## Films that contain bismuth: mean nearest-neighbour distance and surface energy

This data set contains 10 films that contain bismuth. For each, UPET with PET-OMat-S provides the calculated mean nearest-neighbour distance and surface energy.

| crystal | crystal structure | film | mean nearest-neighbour distance (Å) | surface energy (J/m²) |
|---|---|---|---|---|
| ZnBi(001) | Pbca | 12.7 Å | 2.715 | 0.12 |
| AgBiAsI(11-20) | R3m | 6.2 Å | 2.744 | 0.22 |
| PdBiSb(001) | P-1 | 19.0 Å | 2.792 | 0.26 |
| BiSb3Te3Se3(010) | Cm | 6.3 Å | 2.720 | 0.35 |
| AlInBiSb(11-20) | R3m | 6.9 Å | 2.761 | 0.37 |
| KBiS2(10-10) | R-3m | 7.2 Å | 2.707 | 0.45 |
| Sr2Ca2Bi2O(100) | Imm2 | 9.6 Å | 2.742 | 0.56 |
| GaNiIrBi(100) | Pmn2_1 | 3.9 Å | 2.470 | 0.70 |
| Y2CoAgBi2(11-20) | R3m | 4.6 Å | 2.661 | 0.79 |
| SmBi(110) | rock salt | 6.7 Å | 3.167 | 0.91 |

We see no clear link between the mean nearest-neighbour distance and the surface energy across this table.